Worked example: band gaps of crystals that contain zinc

Here we look at 10 crystals that contain zinc. Their band gaps, given in the table, come from calculations with HSE06@PBE carried out in GPAW. The calculations were done on structures relaxed beforehand with a separate method, PBE. The mean atomic mass is simply obtained from the formula of each crystal, not from the calculations.

```
crystal      structure  band gap (eV)  mean atomic mass (u)
Zn3PbTe4          P3m1           1.41                114.22
Zn2CdTe2Se        P3m1           0.82                 96.22
ZnPbSeS           Pmm2           0.49                 95.90
Zn3CdTe2Se2      P-4m2           1.50                 90.21
Y2ZnSe4          I-42m           2.44                 79.87
Zn4TeSe3            Cm           1.66                 78.25
Mg6ZnSnSe8        C2/m           0.78                 60.11
Zn7HgS8           P3m1           2.63                 57.17
ZnRh2O4         spinel           2.67                 47.89
K2ZrZnO4         F-43m           3.46                 37.35
```

The band gap is largest for K2ZrZnO4, at 3.46 eV, and smallest for ZnPbSeS, at 0.49 eV. Broadly speaking, the crystals with a larger band gap are those with a lower mean atomic mass, though the link is a tendency rather than a rule. One exception is Zn3CdTe2Se2 compared with Mg6ZnSnSe8. Its band gap of 1.50 eV exceeds the 0.78 eV of Mg6ZnSnSe8, while its mean atomic mass of 90.21 u is higher than the 60.11 u of Mg6ZnSnSe8.